Take 14 crystals that contain hafnium. Their minimum direct gaps were worked out with RPBE in VASP, and that is what the table shows. The geometries used here come from an earlier relaxation with PBEsol. Keep in mind that the mean atomic mass is fixed by the formula and isn't calculated.

```
crystal	structure	minimum direct gap (eV)	mean atomic mass (u)
ZrHfO4	I4_1/a	4.37	56
Hf2Sb2O7	Fd-3m	2.29	65
HfNiSi	half-Heusler	1.15	88
HfO2	P2_1/c	4.21	70
ZrHfS4	P-4m2	0.97	66
Sr2HfTiO6	I4/m	2.85	50
Hf4SeS7	R3m	0.48	85
ZrHfGe2O6	Pmm2	1.97	51
HfO2	Pca2_1	4.65	70
HfSiGeSnO8	Imm2	2.09	44
ScHf2AlO7	C2	4.31	49
BaSrHfTiO6	F-43m	2.52	55
HfSi3C4	P3m1	0.98	39
Sr2HfSnO6	I4/m	4.39	57
```

Of all the crystals here, the minimum direct gap is largest for HfO2 (Pca2_1) (4.65 eV) and smallest for Hf4SeS7 (0.48 eV). Knowing the minimum direct gap of a crystal here doesn't tell you much about its mean atomic mass, since the two aren't related in any obvious way. With minimum direct gaps of 0.97 eV and 0.98 eV, ZrHfS4 and HfSi3C4 are practically level, while their mean atomic masses, 66 u and 39 u, differ clearly.